## Calculated mean nearest-neighbour distance, ionisation energy and electron affinity of films with (11-20) faces

The table below gives the mean nearest-neighbour distance, ionisation energy and electron affinity for 8 films with (11-20) faces, all of them calculated with PBEsol in SIESTA.

```json
[
  {"crystal": "RbBrO3(11-20)", "crystal structure": "R3m", "film": "12.3 Å", "mean nearest-neighbour distance (Å)": 1.950, "ionisation energy (eV)": 6.588, "electron affinity (eV)": 3.065},
  {"crystal": "MgCdS2(11-20)", "crystal structure": "P3m1", "film": "6.2 Å", "mean nearest-neighbour distance (Å)": 2.437, "ionisation energy (eV)": 6.098, "electron affinity (eV)": 3.377},
  {"crystal": "MgCdSe2(11-20)", "crystal structure": "P3m1", "film": "6.5 Å", "mean nearest-neighbour distance (Å)": 2.573, "ionisation energy (eV)": 6.040, "electron affinity (eV)": 3.727},
  {"crystal": "CdHgS2(11-20)", "crystal structure": "P3m1", "film": "6.2 Å", "mean nearest-neighbour distance (Å)": 2.490, "ionisation energy (eV)": 5.802, "electron affinity (eV)": 3.901},
  {"crystal": "LiAlO2(11-20)", "crystal structure": "R-3m", "film": "9.8 Å", "mean nearest-neighbour distance (Å)": 1.905, "ionisation energy (eV)": 5.714, "electron affinity (eV)": 2.272},
  {"crystal": "CaMgAl4Si4(11-20)", "crystal structure": "–", "film": "8 Å, Mg at the surface", "mean nearest-neighbour distance (Å)": 2.573, "ionisation energy (eV)": 4.168, "electron affinity (eV)": 4.062},
  {"crystal": "Zn2Si2BiAsP2(11-20)", "crystal structure": "–", "film": "8 Å, Bi at the surface", "mean nearest-neighbour distance (Å)": 2.370, "ionisation energy (eV)": 4.032, "electron affinity (eV)": 4.004},
  {"crystal": "Cs2TiPCl(11-20)", "crystal structure": "P-6m2", "film": "4.3 Å", "mean nearest-neighbour distance (Å)": 2.927, "ionisation energy (eV)": 2.127, "electron affinity (eV)": 1.982}
]
```

The mean nearest-neighbour distances and electron affinities in the table do not vary together in any evident manner. The electron affinity ranges from 1.982 eV for Cs2TiPCl(11-20) to 4.062 eV for CaMgAl4Si4(11-20).